**Lead-doped crystals that contain selenium and their distance to the site's neighbours and substitution energy**

The following table gives the distance to the site's neighbours and substitution energy for 6 lead-doped crystals that contain selenium. Every entry is the result of a PBE+D3(BJ) calculation performed with the unnamed plane-wave code.

```
crystal      crystal structure                                                              defect  mean distance to neighbours (Å)  substitution energy (eV)
Al8Se7S                     Cm                                          Pb-doped, cell of 32 atoms                             2.78                       1.9
Ga3InSe2S2                P3m1                                          Pb-doped, cell of 32 atoms                             2.70                       1.6
Ga3InSe3S                 P3m1  Pb-doped, +2% biaxial strain in the (0001) plane, cell of 32 atoms                             2.78                       1.4
Ga2In2Se3S                P3m1  Pb-doped, +1% biaxial strain in the (0001) plane, cell of 32 atoms                             2.84                       1.3
GaIn3Te2Se2               P3m1                                          Pb-doped, cell of 32 atoms                             2.96                       1.0
BiSbTe2Se                   P1                                          Pb-doped, cell of 30 atoms                             3.09                       0.0
```

- By and large, distance to the site's neighbours and substitution energy run against each other in this table.
- A counterexample: Pb-doped Al8Se7S (distance to the site's neighbours 2.78 Å, substitution energy 1.9 eV) and Pb-doped Ga3InSe2S2 (distance to the site's neighbours 2.70 Å, substitution energy 1.6 eV). The distance to the site's neighbours of Pb-doped Al8Se7S is larger, yet its substitution energy is higher.
- Of the crystals in the table, Pb-doped BiSbTe2Se has the largest distance to the site's neighbours, 3.09 Å, and Pb-doped Ga3InSe2S2 the smallest, 2.70 Å.

I treat all defects as neutral, and I give their energies for atoms exchanged with the pure elements.